Here we have calculated the surface energy and mean nearest-neighbour distance for 8 films with (110) faces, using PET-OMat-S as the method and UPET 0.3.1 as the program, and collected the results in a table.

| crystal | crystal structure | film | surface energy (J/m²) | mean nearest-neighbour distance (Å) |
|---|---|---|---|---|
| CoNiW2(110) | Pmmm | 10.9 Å | 2.52 | 2.572 |
| GaAs(110) | zinc blende | 6.0 Å | 0.58 | 2.478 |
| VAlCo2(110) | Heusler | 6.0 Å | 2.21 | 2.417 |
| GaP(110) | zinc blende | 13.5 Å | 0.74 | 2.366 |
| LiCl(110) | rock salt | 3.6 Å | 0.21 | 2.292 |
| FeCo2NiB2(110) | Fmm2 | 5.4 Å | 2.47 | 2.031 |
| AlN(110) | zinc blende | 12.4 Å | 2.27 | 1.869 |
| HfSiO4(110) | I4_1/amd | 11.6 Å | 1.22 | 1.725 |

Reading down the column, we find that the mean nearest-neighbour distance is largest for CoNiW2(110), at 2.572 Å, and smallest for HfSiO4(110), at 1.725 Å. Sorting the table by surface energy leaves the values of mean nearest-neighbour distance in no recognisable order, so the two appear unrelated in this set.